Calculations with LDA in CP2K gave the distance to the site's neighbours, change in volume per atom and density of states near the Fermi level of the 12 point defects in crystals that contain arsenic in this table.

```
crystal,crystal structure,defect,mean distance to neighbours (Å),change in volume (%),DOS within 0.4 eV of the Fermi level (states/eV per atom)
Al2GaAs3,Immm,10% Si,2.557,-0.31,0.42
CdSn2As2,R-3m,14.3% Mg,2.838,-0.08,0.30
Ga2In3Sb4As,R3m,16.7% Pb,2.897,1.52,0.18
BAsC2,Pmm2,"12.5% O, +1% biaxial strain in the (100) plane",2.058,5.66,0.01
GaAl3As4,C2/m,"25% Se, −1.2% biaxial strain in the (11-20) plane",2.731,0.59,0.18
AlInSbAs,R3m,14.3% Si,2.663,-0.39,0.43
Ga4As3N,Cm,8.33% Ge,2.421,-0.12,0.13
B4AsPN2,P1,12.5% C,1.544,0.55,0.09
Al2Ga4As3N3,P3m1,"In-doped, cell of 36 atoms",2.274,1.31,0.10
B4AsN3,P3m1,8.33% C,1.604,1.08,0.04
ZrAs,P6_3/mmc,6.25% P,2.540,-0.56,0.31
GaInSbAs,R3m,"14.3% Zn, +1.5% biaxial strain in the (0001) plane",2.575,0.15,0.15
```

Where the density of states near the Fermi level is higher, the change in volume per atom tends to be smaller. Ga2In3Sb4As with 16.7% Pb and B4AsPN2 with 12.5% C go against it. Although the density of states near the Fermi level of Ga2In3Sb4As with 16.7% Pb (0.18 states/eV per atom) is higher than that of B4AsPN2 with 12.5% C (0.09 states/eV per atom), its change in volume per atom (1.52 %) is larger than the 0.55 % of B4AsPN2 with 12.5% C. Likewise, GaAl3As4 with 25% Se has a higher density of states near the Fermi level than Ga4As3N with 8.33% Ge, 0.18 states/eV per atom compared with 0.13 states/eV per atom, and still its change in volume per atom is larger, 0.59 % compared with -0.12 %. Those that contain boron, 3 in all, average 0.05 states/eV per atom in density of states near the Fermi level. The remaining crystals average 0.24 states/eV per atom.